I calculated the substitution energy, distance to the site's neighbours and density of states near the Fermi level of 8 zinc-doped crystals with PBEsol. The program used was VASP. The results are collected in the table.

\begin{tabular}{lrrrrr}
\hline
crystal & crystal structure & defect & substitution energy (eV) & mean distance to neighbours (Å) & DOS within 0.4 eV of the Fermi level (states/eV per atom) \\
\hline
CoSi & CsCl type & Zn-doped, cell of 32 atoms & 2.77 & 2.4826 & 0.7 \\
Al9Co7 & Pm-3m & Zn-doped, cell of 32 atoms & 0.85 & 2.6460 & 0.5 \\
Ti2AlN & P6\_3/mmc & Zn-doped, cell of 32 atoms & 0.59 & 2.8884 & 0.4 \\
AlNi & CsCl type & Zn-doped, cell of 32 atoms & 0.81 & 2.4986 & 0.4 \\
Sc3AlN & Pm-3m & Zn-doped, cell of 35 atoms & 0.45 & 3.0812 & 0.4 \\
CuAu3 & Cu3Au type & Zn-doped, cell of 32 atoms & -0.45 & 2.8246 & 0.3 \\
CoNi3Si8 & Pmmm & Zn-doped, cell of 24 atoms & 3.27 & 2.4509 & 0.3 \\
CoNiSi4 & P4/mmm & Zn-doped, cell of 24 atoms & 3.67 & 2.4463 & 0.3 \\
\hline
\end{tabular}

Among these crystals, the distance to the site's neighbours is largest for Zn-doped Sc3AlN, with 3.0812 Å. It is smallest for Zn-doped CoNiSi4, with 2.4463 Å. Most crystals with a higher substitution energy show a smaller distance to the site's neighbours. This does not have to hold for every pair. Comparing Zn-doped Al9Co7 and Zn-doped AlNi shows an exception. The substitution energy is higher for Zn-doped Al9Co7 (0.85 eV) than for Zn-doped AlNi (0.81 eV). The distance to the site's neighbours, however, is larger for Zn-doped Al9Co7 (2.6460 Å) than for Zn-doped AlNi (2.4986 Å). The mean distance to the site's neighbours differs between two groups. It is 2.4599 Å for the 3 crystals that contain silicon. It is 2.7878 Å for the others.

The defects are neutral. Their energies are for atoms exchanged with the pure elements.